# The mean nearest-neighbour distance, minimum direct gap and electron affinity of films with (11-20) faces that contain oxygen

The table below lists the mean nearest-neighbour distance, minimum direct gap and electron affinity of 8 films with (11-20) faces that contain oxygen, all calculated with r2SCAN in VASP.

\begin{tabular}{lrrrrr}
\hline
crystal & crystal structure & film & mean nearest-neighbour distance (Å) & minimum direct gap (eV) & electron affinity (eV) \\
\hline
La2ZnNiO6(11-20) & R-3 & 5.5 Å & 1.96 & 0.58 & 5.8 \\
ScAlO3(11-20) & R3c & 10.1 Å & 1.90 & 4.43 & 2.5 \\
PdAs2O6(11-20) & P-31m & 4.9 Å & 1.78 & 1.99 & 5.7 \\
LaCuO2(11-20) & R-3m & 5.7 Å & 1.92 & 1.98 & 1.4 \\
NaCNO(11-20) & R3m & 8.6 Å & 1.49 & 5.14 & 1.3 \\
CdGeO3(11-20) & R-3c & 5.3 Å & 1.92 & 1.72 & 4.7 \\
LiNbO3(11-20) & R3c & 5.1 Å & 1.85 & 4.01 & 2.6 \\
Al2CO(11-20) & P-6m2 & 3.5 Å & 1.89 & 2.85 & 3.1 \\
\hline
\end{tabular}

Of all the entries, NaCNO(11-20) reaches the largest minimum direct gap (5.14 eV), while La2ZnNiO6(11-20) has the smallest minimum direct gap (0.58 eV). Crystals with a larger mean nearest-neighbour distance mostly show a smaller minimum direct gap, although not every pair need follow this. One departure concerns ScAlO3(11-20) and PdAs2O6(11-20). With 1.90 Å, ScAlO3(11-20) has a larger mean nearest-neighbour distance than PdAs2O6(11-20) with 1.78 Å, but its minimum direct gap is larger: 4.43 eV compared with 1.99 eV.